### Computed transverse speed of sound and formation energy of crystals of space group R3

The following 12 crystals of space group R3 were calculated with MACE-MPA-0. The program was MACE 0.3.16. The table shows their transverse speed of sound and formation energy.

```
crystal       transverse speed of sound (km/s)  formation energy (eV/atom)
Ru4Si3Pb                                 2.752                     -0.2478
PdPt3Te3Se5                              1.736                     -0.2748
Pd4Te7Se                                 1.681                     -0.3288
Zr3Sn3N8                                 2.082                     -0.4999
Rh3IrSb4Se4                              2.692                     -0.5308
Cu2GeSnO6                                2.808                     -1.2366
LaTiRu2O6                                2.276                     -2.0884
TiZn2GeO6                                3.841                     -2.0907
Sc2Ga3In3O12                             3.345                     -2.2699
Sc2TiBiO6                                2.925                     -2.9057
TiAl3O6                                  5.218                     -3.0682
Mg2HfTiO6                                3.788                     -3.2245
```

The formation energy reaches its maximum for Ru4Si3Pb and its minimum for Mg2HfTiO6. The two values are -0.2478 eV/atom and -3.2245 eV/atom. An inverse trend is visible. Crystals with a higher transverse speed of sound mostly show a lower formation energy. Ru4Si3Pb is an exception. Its transverse speed of sound is higher than that of Zr3Sn3N8 (2.752 km/s against 2.082 km/s). Yet its formation energy, -0.2478 eV/atom, is higher than that of Zr3Sn3N8, -0.4999 eV/atom.

Calculations of this kind do not show whether all of these crystals can be made. Some of them exist only on paper.